**Crystals of space group P2_1/m that contain germanium: lattice parameter b and density of states near the Fermi level**

We look at 8 crystals of space group P2_1/m that contain germanium. Their lattice parameter b and density of states near the Fermi level were calculated with PBEsol. The code was the unnamed code.

```
crystal	b (Å)	DOS within 0.2 eV of the Fermi level (states/eV per atom)
Pt2SiGe	3.64	0.2
PdPtSiGe	3.61	0.3
NiPtSiGe	3.54	0.4
CoPtSiGe	3.48	0.2
Pd2SiGe	3.47	0.3
Ni2SiGe	3.41	0.3
Co2SiGe	3.00	0.6
Ru2SiGe	2.98	0.7
```

As a rule, a larger lattice parameter b comes with a lower density of states near the Fermi level. The rule is not strict. Compare PdPtSiGe with CoPtSiGe. PdPtSiGe has the larger lattice parameter b: 3.61 Å against 3.48 Å. Its density of states near the Fermi level is higher, though: 0.3 states/eV per atom against 0.2 states/eV per atom.

Compare also NiPtSiGe with Pd2SiGe. The lattice parameter b is larger for NiPtSiGe (3.54 Å) than for Pd2SiGe (3.47 Å). The density of states near the Fermi level of NiPtSiGe (0.4 states/eV per atom) is nevertheless higher than that of Pd2SiGe (0.3 states/eV per atom). Split the table in two. The 4 crystals that contain platinum have a mean density of states near the Fermi level of 0.3 states/eV per atom. The rest have a mean of 0.5 states/eV per atom.